# Calculated density, volume per atom and minimum direct gap of crystals of space group C2/m

For 21 crystals of space group C2/m, the table gives the density, volume per atom and minimum direct gap as calculated with r2SCAN in VASP.

| crystal | density (g/cm³) | volume per atom (Å³) | minimum direct gap (eV) |
|---|---|---|---|
| GaCuSiO4 | 5.2 | 10.185 | 0.3 |
| YScAl2N4 | 4.7 | 10.706 | 2.1 |
| Ga4GeO8 | 5.6 | 10.933 | 3.0 |
| Zn2GeSnO6 | 6.1 | 11.416 | 2.2 |
| Sc5InN6 | 5.0 | 11.679 | 0.9 |
| AlGa2Au3O6 | 10.0 | 11.762 | 0.9 |
| YAlN2 | 5.1 | 11.777 | 2.1 |
| Mg2HgC3N6 | 4.3 | 11.854 | 2.1 |
| YScGaN3 | 5.6 | 12.060 | 1.5 |
| YAlIn2N4 | 6.9 | 12.159 | 1.9 |
| Hf3SnO8 | 8.8 | 12.354 | 3.4 |
| NbGaO4 | 5.0 | 12.491 | 4.3 |
| YSc2N3 | 4.9 | 12.578 | 0.9 |
| Sc2Ti2O7 | 3.4 | 13.178 | 4.3 |
| Y6ScInN8 | 6.0 | 14.015 | 1.1 |
| LaAlAu2O4 | 8.7 | 14.919 | 1.9 |
| Ta2O5 | 6.0 | 17.499 | 3.8 |
| Li2ScBiS4 | 4.2 | 19.741 | 2.1 |
| LiPSe2 | 3.7 | 21.687 | 0.2 |
| Ge4TeSeS2 | 5.3 | 21.941 | 0.2 |
| Cd2Pb3Se5 | 7.7 | 26.936 | 1.5 |

Sorting by minimum direct gap does not bring the density values into any clear order.